The table holds calculated minimum optical phonon frequency, maximum zone-centre phonon frequency without LO shift and mean nearest-neighbour distance. It covers 11 crystals that contain cobalt. The calculations used WC in SIESTA 5.4.2. The mean atomic mass is taken directly from the formula.

```json
[
  {"crystal": "CoSi", "structure": "P2_13", "min. optical phonon at Γ (cm⁻¹)": 198, "mean atomic mass (u)": 43.51, "max. phonon at Γ, no LO shift (cm⁻¹)": 441.12, "mean nearest-neighbour distance (Å)": 2.31},
  {"crystal": "LaCo3Si2", "structure": "P6/mmm", "min. optical phonon at Γ (cm⁻¹)": 69, "mean atomic mass (u)": 61.98, "max. phonon at Γ, no LO shift (cm⁻¹)": 423.82, "mean nearest-neighbour distance (Å)": 2.44},
  {"crystal": "CoCu", "structure": "R-3m", "min. optical phonon at Γ (cm⁻¹)": 131, "mean atomic mass (u)": 61.24, "max. phonon at Γ, no LO shift (cm⁻¹)": 276.30, "mean nearest-neighbour distance (Å)": 2.47},
  {"crystal": "CoNi2Sn", "structure": "F-43m", "min. optical phonon at Γ (cm⁻¹)": 189, "mean atomic mass (u)": 73.76, "max. phonon at Γ, no LO shift (cm⁻¹)": 257.15, "mean nearest-neighbour distance (Å)": 2.53},
  {"crystal": "CoCuSn2", "structure": "Pnnm", "min. optical phonon at Γ (cm⁻¹)": 68, "mean atomic mass (u)": 89.97, "max. phonon at Γ, no LO shift (cm⁻¹)": 272.09, "mean nearest-neighbour distance (Å)": 2.55},
  {"crystal": "Al2CoAg", "structure": "P4/mmm", "min. optical phonon at Γ (cm⁻¹)": 88, "mean atomic mass (u)": 55.19, "max. phonon at Γ, no LO shift (cm⁻¹)": 357.56, "mean nearest-neighbour distance (Å)": 2.55},
  {"crystal": "TaMnAlCo", "structure": "F-43m", "min. optical phonon at Γ (cm⁻¹)": 198, "mean atomic mass (u)": 80.45, "max. phonon at Γ, no LO shift (cm⁻¹)": 341.95, "mean nearest-neighbour distance (Å)": 2.55},
  {"crystal": "TiCoBi", "structure": "half-Heusler", "min. optical phonon at Γ (cm⁻¹)": 209, "mean atomic mass (u)": 105.26, "max. phonon at Γ, no LO shift (cm⁻¹)": 229.45, "mean nearest-neighbour distance (Å)": 2.58},
  {"crystal": "Ta2Al3Co", "structure": "R-3m", "min. optical phonon at Γ (cm⁻¹)": 98, "mean atomic mass (u)": 83.63, "max. phonon at Γ, no LO shift (cm⁻¹)": 563.13, "mean nearest-neighbour distance (Å)": 2.59},
  {"crystal": "CoNiAu2Sn4", "structure": "C2/m", "min. optical phonon at Γ (cm⁻¹)": 55, "mean atomic mass (u)": 123.30, "max. phonon at Γ, no LO shift (cm⁻¹)": 237.35, "mean nearest-neighbour distance (Å)": 2.60},
  {"crystal": "HfCoBi", "structure": "half-Heusler", "min. optical phonon at Γ (cm⁻¹)": 152, "mean atomic mass (u)": 148.80, "max. phonon at Γ, no LO shift (cm⁻¹)": 219.19, "mean nearest-neighbour distance (Å)": 2.65}
]
```

The mean nearest-neighbour distance and the mean atomic mass tend to rise together. A larger mean nearest-neighbour distance usually comes with a higher mean atomic mass. Not every pair fits. For Al2CoAg the mean nearest-neighbour distance is 2.55 Å and the mean atomic mass is 55.19 u. For LaCo3Si2 they are 2.44 Å and 61.98 u. The mean atomic mass of Al2CoAg is lower, although its mean nearest-neighbour distance is larger. The mean nearest-neighbour distance is largest for HfCoBi, 2.65 Å, and smallest for CoSi, 2.31 Å.